For 11 antimony-doped crystals, the table gives substitution energy, maximum gap near the Fermi level, distance to the site's neighbours and change in volume per atom. The values come from r2SCAN calculations run in VASP.

\begin{tabular}{lrrrrrr}
\hline
crystal & crystal structure & defect & substitution energy (eV) & max. gap near the Fermi level (eV) & mean distance to neighbours (Å) & change in volume (\%) \\
\hline
Si3Sn & P3m1 & Sb-doped, cell of 36 atoms & 0.5 & 0.266 & 2.577 & -0.193 \\
Si3Ge & Pmc2\_1 & Sb-doped, cell of 32 atoms & 1.2 & 0.276 & 2.584 & 1.563 \\
Cr2CdS4 & spinel & Sb-doped, cell of 28 atoms & 2.7 & 0.439 & 2.585 & 2.166 \\
In2AsP & Pmn2\_1 & Sb-doped, cell of 32 atoms & 0.5 & 0.454 & 2.774 & 1.359 \\
Si7Ge & P3m1 & Sb-doped, cell of 32 atoms & 1.2 & 0.474 & 2.558 & 1.329 \\
Pb6Te2Se3S & P3m1 & Sb-doped, cell of 36 atoms & 1.8 & 0.517 & 2.963 & -0.278 \\
GaCuTe2 & I-42d & Sb-doped, cell of 32 atoms & 0.9 & 0.635 & 2.570 & 0.128 \\
MgZnO2 & Pm & Sb-doped, cell of 24 atoms & 6.2 & 1.526 & 2.256 & 4.152 \\
Al2Se3 & R3 & Sb-doped, cell of 40 atoms & 2.0 & 1.681 & 2.642 & 2.183 \\
SiC & P6\_3mc & Sb-doped, cell of 32 atoms & 5.2 & 2.516 & 2.065 & 3.072 \\
C & diamond & Sb-doped, cell of 32 atoms & 14.9 & 3.675 & 1.927 & 10.235 \\
\hline
\end{tabular}

Crystals with a larger change in volume per atom mostly have a higher substitution energy as well. The trend does not hold for Sb-doped In2AsP and Sb-doped Pb6Te2Se3S. Although the change in volume per atom of Sb-doped In2AsP is larger (1.359 % versus −0.278 %), its substitution energy is lower (0.5 eV versus 1.8 eV). Change in volume per atom ranges from −0.278 % for Sb-doped Pb6Te2Se3S up to 10.235 % for Sb-doped C.

Defect energies here are for neutral defects, with atoms exchanged with the pure elements.